## Calculated maximum atomic spin moment, Fermi velocity and density of states near the Fermi level of crystals that contain thulium

The 8 crystals that contain thulium in the table below were calculated with PBE in FLEUR MaX-R8.1, and for each we give the maximum atomic spin moment, Fermi velocity and density of states near the Fermi level. Before the calculations reported here, each structure was relaxed with PBEsol.

```
crystal             max. spin moment of an atom (μB)  mean Fermi velocity (×10⁵ m/s)  DOS within 0.2 eV of the Fermi level (states/eV per atom)
TmInAu2 (Heusler)                                1.4                             1.2                                                        3.3
TmMg3 (Cu3Au type)                               1.3                             1.2                                                        3.6
TmInAg2 (Heusler)                                1.3                             1.0                                                        3.4
TmInCu2 (Heusler)                                1.4                             0.9                                                        3.3
TmSb (rock salt)                                 1.4                             0.7                                                        6.2
TmAs (rock salt)                                 1.5                             0.7                                                        6.0
TmP (rock salt)                                  1.6                             0.6                                                        5.9
TmN (rock salt)                                  1.7                             0.6                                                        4.9
```

Crystals with a larger maximum atomic spin moment mostly show a lower Fermi velocity, although not every pair need follow this. Compare TmInAu2 and TmInAg2. TmInAu2 has the larger maximum atomic spin moment, 1.4 μB against 1.3 μB, yet the Fermi velocity of TmInAu2, at 1.2 ×10⁵ m/s, is higher than the 1.0 ×10⁵ m/s of TmInAg2. The 4 crystals that have the rock-salt structure have a mean maximum atomic spin moment of 1.6 μB, compared with 1.4 μB for the rest. Going down the group in the series TmInCu2 1.4 μB, TmInAg2 1.3 μB, TmInAu2 1.4 μB, the maximum atomic spin moment does not change in one direction throughout.